The effective hole mass and band gap of crystals that contain yttrium

Below, 11 crystals that contain yttrium are compared by their effective hole mass and band gap, each calculated with revTPSS as implemented in VASP.

<table>
<tr><th>crystal</th><th>hole mass (mₑ)</th><th>band gap (eV)</th></tr>
<tr><td>Y2CdSe4 (P3m1)</td><td>1.8</td><td>0.657</td></tr>
<tr><td>LaYAl2O6 (P-3m1)</td><td>1.6</td><td>3.439</td></tr>
<tr><td>Y2ScAlN4 (P-42m)</td><td>1.3</td><td>0.812</td></tr>
<tr><td>YBi2ClO4 (P4/mmm)</td><td>1.0</td><td>1.367</td></tr>
<tr><td>LuYO3 (P3m1)</td><td>0.8</td><td>4.324</td></tr>
<tr><td>Y2AlIn3N6 (Cm)</td><td>0.7</td><td>0.423</td></tr>
<tr><td>YScB2S6 (R-3)</td><td>0.6</td><td>1.835</td></tr>
<tr><td>Y3AlInN5 (R3m)</td><td>0.6</td><td>0.982</td></tr>
<tr><td>YSc4In3N8 (Pm)</td><td>0.6</td><td>0.986</td></tr>
<tr><td>Y2CdS4 (spinel)</td><td>0.5</td><td>1.230</td></tr>
<tr><td>YAlGaN3 (Imm2)</td><td>0.4</td><td>1.448</td></tr>
</table>

Among these crystals, LuYO3 has the largest band gap at 4.324 eV, while Y2AlIn3N6 has the smallest at 0.423 eV. Knowing the effective hole mass of a crystal here tells us little about its band gap.